## Calculated electronic permittivity, mean nearest-neighbour distance, minimum optical phonon frequency and elastic constant C13 of crystals that contain germanium

Using the unnamed code with PBEsol, we calculated the electronic permittivity, mean nearest-neighbour distance, minimum optical phonon frequency and elastic constant C13 of 6 crystals that contain germanium. Here are the numbers.

| crystal | structure | electronic relative permittivity | mean nearest-neighbour distance (Å) | min. optical phonon at Γ (cm⁻¹) | C13 (GPa) |
|---|---|---|---|---|---|
| ThGeO4 | I4_1/amd | 4.0 | 1.86 | 101.0 | 118.1 |
| Ge3N4 | P31c | 5.2 | 1.84 | 111.4 | 103.5 |
| Cd2SiGeN4 | I-4 | 6.3 | 1.89 | 120.4 | 145.1 |
| MgGePN | P3m1 | 8.0 | 2.02 | 136.3 | 32.4 |
| Mg3ZnGe2O8 | R-3m | 3.7 | 1.87 | 138.9 | 100.0 |
| MgGeN2 | R-3m | 6.3 | 2.08 | 213.7 | 53.7 |

Crystals with a higher elastic constant C13 tend to have a lower minimum optical phonon frequency, though not in every case. The trend does not hold for Cd2SiGeN4 and ThGeO4. The elastic constant C13 is 145.1 GPa for Cd2SiGeN4 and 118.1 GPa for ThGeO4, while the minimum optical phonon frequency is 120.4 cm⁻¹ for Cd2SiGeN4, which is higher than the 101.0 cm⁻¹ of ThGeO4. Among the 3 crystals that contain magnesium, the mean elastic constant C13 comes to 62.0 GPa. The other crystals reach a mean of 122.2 GPa.